This table holds calculated effective hole mass, Young's modulus, refractive index and Debye temperature for 9 crystals that contain oxygen. The method was PBEsol, and the program was VASP.

| crystal | structure | hole mass (mₑ) | Young's modulus (GPa) | long-wavelength refractive index | elastic Debye temperature (K) |
|---|---|---|---|---|---|
| HfSi2GeO8 | P-1 | 1.55 | 367.48 | 2.05 | 746.47 |
| AlInB2O6 | R-3 | 2.60 | 255.03 | 1.88 | 730.34 |
| ZrSiO4 | I4_1/a | 1.47 | 286.83 | 2.14 | 716.59 |
| ScAl2InO6 | P-3m1 | 1.57 | 251.19 | 2.01 | 677.26 |
| GaWBiO6 | P312 | 0.56 | 162.02 | 2.56 | 393.62 |
| Ca4Se3O | Pm-3m | 0.56 | 95.53 | 2.37 | 374.86 |
| ScTaPb2O6 | Amm2 | 0.57 | 139.55 | 2.50 | 339.87 |
| Y4TeSeO4 | Cmmm | 0.47 | 103.10 | 2.60 | 331.72 |
| YBi2ClO4 | P4/mmm | 0.92 | 102.43 | 2.40 | 297.81 |

- Of all entries, Y4TeSeO4 shows the highest refractive index, 2.60. At the other end is AlInB2O6, with 1.88.
- A higher refractive index usually goes with a smaller effective hole mass in this table.
- Not all pairs follow the trend. ScTaPb2O6 has a higher refractive index than Ca4Se3O (2.50 vs. 2.37). Its effective hole mass is larger, though: 0.57 mₑ vs. 0.56 mₑ.